## Computed density of states near the Fermi level and lattice parameter a of crystals of space group I4/mmm that contain rhodium

Using SIESTA 5.4.2 and PBEsol, we determined the density of states near the Fermi level and lattice parameter a of 10 crystals of space group I4/mmm that contain rhodium. The table summarizes these results.

\begin{tabular}{lrr}
\hline
crystal & DOS within 0.2 eV of the Fermi level (states/eV per atom) & a (Å) \\
\hline
Cu2Rh & 1.03 & 2.6311 \\
CuRh2 & 1.40 & 2.6675 \\
PtRh3 & 1.47 & 3.8132 \\
BaRh2P2 & 0.65 & 3.9384 \\
SrRh2P2 & 0.62 & 3.9412 \\
YRh2Si2 & 0.43 & 4.0214 \\
VRh2Sn & 0.84 & 4.0376 \\
BaRh2As2 & 0.68 & 4.0579 \\
CaRh2Si2 & 0.32 & 4.0618 \\
CaRh2Ge2 & 0.32 & 4.1333 \\
\hline
\end{tabular}

The extremes of the lattice parameter a were 4.1333 Å for CaRh2Ge2 and 2.6311 Å for Cu2Rh. Across the table, the lattice parameter a mostly decreased where the density of states near the Fermi level increased. The tendency did not hold for PtRh3 compared with Cu2Rh: with a higher density of states near the Fermi level (1.47 states/eV per atom against 1.03 states/eV per atom), PtRh3 had a larger lattice parameter a, 3.8132 Å against 2.6311 Å.